## Comparing crystals of space group Pm-3m that contain phosphorus by lattice parameter a and density

Below you will find 16 crystals of space group Pm-3m that contain phosphorus. Their lattice parameter a and density were calculated with PET-OMAD-S, and UPET 0.3.1 was the program used. The mean atomic mass in the table is not a calculated result. It follows directly from the chemical formula.

| crystal | mean atomic mass (u) | a (Å) | density (g/cm³) |
|---|---|---|---|
| La4Sb3P | 119 | 6.3705 | 6.11 |
| La4As3P | 101 | 6.1093 | 5.91 |
| La4AsP3 | 90 | 6.0385 | 5.46 |
| La4PSe3 | 103 | 6.0148 | 6.28 |
| Y4Sb3P | 94 | 6.0009 | 5.78 |
| La3ScP4 | 73 | 5.8586 | 4.84 |
| La4P3N | 83 | 5.8507 | 5.49 |
| Y4AsP3 | 65 | 5.6421 | 4.84 |
| La4PN3 | 79 | 5.4979 | 6.28 |
| LaSc3P4 | 50 | 5.4851 | 4.00 |
| Sc4SbP3 | 49 | 5.4090 | 4.14 |
| Lu3ZrP4 | 93 | 5.3756 | 7.91 |
| Sc4As3P | 54 | 5.3744 | 4.66 |
| Ca3AsP | 45 | 5.3585 | 2.44 |
| Sc4AsP3 | 43 | 5.2910 | 3.90 |
| Al4P3N | 27 | 4.8489 | 3.13 |

Next, compare lattice parameter a and mean atomic mass. In this table, a larger lattice parameter a usually goes along with a higher mean atomic mass. Not every pair follows it. Compare La3ScP4 and Lu3ZrP4: the lattice parameter a of La3ScP4 is 5.8586 Å, that of Lu3ZrP4 is 5.3756 Å, but for the mean atomic mass we find 73 u for La3ScP4 and 93 u for Lu3ZrP4, so the mean atomic mass of La3ScP4 is lower. A clear trend appears in Sc4AsP3 5.2910 Å, Y4AsP3 5.6421 Å, La4AsP3 6.0385 Å. Going down the group for the one element that changes, the lattice parameter a goes up at every step. Here is another way to group the data. Taking only the 8 crystals that contain lanthanum, the mean lattice parameter a is 5.9032 Å. All the others give 5.4126 Å. Among these crystals, La4Sb3P has the largest lattice parameter a (6.3705 Å). The smallest value, 4.8489 Å, is found for Al4P3N.